Results for sheets that contain selenium: effective electron mass and band gap

We report the effective electron mass and band gap of 10 sheets that contain selenium. All values were computed with r2SCAN in VASP 6.6.1. The geometries come from an earlier relaxation with PBE+D3(BJ).

| crystal | form | electron mass (mₑ) | band gap (eV) |
|---|---|---|---|
| GeSn2Se6 | 2 layers | 0.299 | 0.61 |
| Bi2Sb4Te6Se3 | 2 layers | 0.103 | 0.63 |
| BiSb3Te2Se4 | 2 layers | 0.112 | 0.70 |
| SnSe2 | 4 layers | 0.333 | 0.85 |
| HfSeS | 3 layers | 0.411 | 0.90 |
| MgIn2Se4 | 2 layers | 0.152 | 1.04 |
| MoSe2 | 3 layers | 0.658 | 1.04 |
| WMoSe4 | 3 layers | 0.693 | 1.08 |
| SnSeS | single layer | 0.345 | 1.22 |
| Mo2SeS3 | single layer | 0.522 | 1.81 |

In most cases, the crystals with a larger band gap also have a larger effective electron mass. An exception appears for SnSeS and MoSe2. Their band gaps are 1.22 eV and 1.04 eV, so the band gap of SnSeS is larger. Their effective electron masses are 0.345 mₑ and 0.658 mₑ, so the effective electron mass of SnSeS is smaller. At 0.693 mₑ, WMoSe4 shows the largest effective electron mass of the set. Bi2Sb4Te6Se3 shows the smallest, with 0.103 mₑ. The 3 crystals that contain molybdenum have a mean effective electron mass of 0.624 mₑ. The remaining crystals average 0.251 mₑ.